Crystals of space group P3m1 that contain selenium compared by mean nearest-neighbour distance, band gap and density

The table lists mean nearest-neighbour distance, band gap and density for 16 crystals of space group P3m1 that contain selenium, calculated with optB86b-vdW in VASP.

| crystal | mean nearest-neighbour distance (Å) | band gap (eV) | density (g/cm³) |
|---|---|---|---|
| SiSeS | 2.388 | 0.604 | 3.87 |
| ZrSeS | 2.631 | 0.204 | 4.64 |
| GeSeS | 2.517 | 0.000 | 4.75 |
| SnSeS | 2.666 | 0.320 | 5.17 |
| MgCd5Te3Se3 | 2.702 | 0.299 | 5.28 |
| Sn2Se3S | 2.772 | 0.000 | 5.79 |
| Cd2HgSeS2 | 2.578 | 0.000 | 5.85 |
| ZnPbSe2 | 2.586 | 0.536 | 6.01 |
| Mo2Se3S | 2.496 | 0.771 | 6.44 |
| Hf3Se2S4 | 2.572 | 0.519 | 6.60 |
| Pd3TeSe5 | 2.568 | 0.000 | 7.54 |
| W2Se3S | 2.502 | 0.913 | 8.86 |
| TaWTeSe3 | 2.608 | 0.000 | 8.97 |
| W2TeSe3 | 2.581 | 0.843 | 9.32 |
| W2Te3Se | 2.676 | 0.743 | 9.51 |
| Pt3TeSe5 | 2.567 | 0.000 | 9.63 |

Of all entries, Sn2Se3S reaches the largest mean nearest-neighbour distance, 2.772 Å, while SiSeS has the smallest mean nearest-neighbour distance, 2.388 Å. The table shows no clear relation between band gap and mean nearest-neighbour distance. In the series SiSeS 2.388 Å, GeSeS 2.517 Å, SnSeS 2.666 Å, where one element moves down its group, the mean nearest-neighbour distance rises at each step.